For this exercise we calculated the substitution energy and maximum gap near the Fermi level of 8 point defects in crystals that contain tin with PBE+D3(BJ), using Quantum ESPRESSO, and collected the results in the table.

| crystal | crystal structure | defect | substitution energy (eV) | max. gap near the Fermi level (eV) |
|---|---|---|---|---|
| Sn2Se3S | P2/m | Cl-doped, cell of 24 atoms | -0.586 | 0.4 |
| Sn4Se3S5 | P3m1 | Al-doped, cell of 36 atoms | -0.509 | 0.4 |
| SnSeS | Cm | Al-doped, cell of 24 atoms | -0.561 | 0.5 |
| Sn3SeS5 | P3m1 | Cl-doped, cell of 36 atoms | -0.275 | 0.5 |
| Sn2SeS3 | P3m1 | Br-doped, cell of 24 atoms | -0.036 | 0.6 |
| SnS2 | P6_3mc | Se-doped, cell of 24 atoms | 0.309 | 1.0 |
| SnPb2I4Br2 | P3m1 | S-doped, cell of 36 atoms | 2.240 | 2.0 |
| BaSnF4 | P4/nmm | Bi-doped, cell of 24 atoms | 2.280 | 2.5 |

- Averaged over the 5 crystals that contain selenium, the maximum gap near the Fermi level is 0.5 eV. For the remaining crystals the average is 1.8 eV.
- In most cases, the crystal with the larger maximum gap near the Fermi level also has the higher substitution energy.
- Al-doped SnSeS and Al-doped Sn4Se3S5 go against this. The maximum gap near the Fermi level is larger for Al-doped SnSeS (0.5 eV) than for Al-doped Sn4Se3S5 (0.4 eV), whereas the substitution energy of Al-doped SnSeS, -0.561 eV, is lower than that of Al-doped Sn4Se3S5, -0.509 eV.

Each defect is neutral, and its energy is taken with the pure elements as the source and sink of atoms.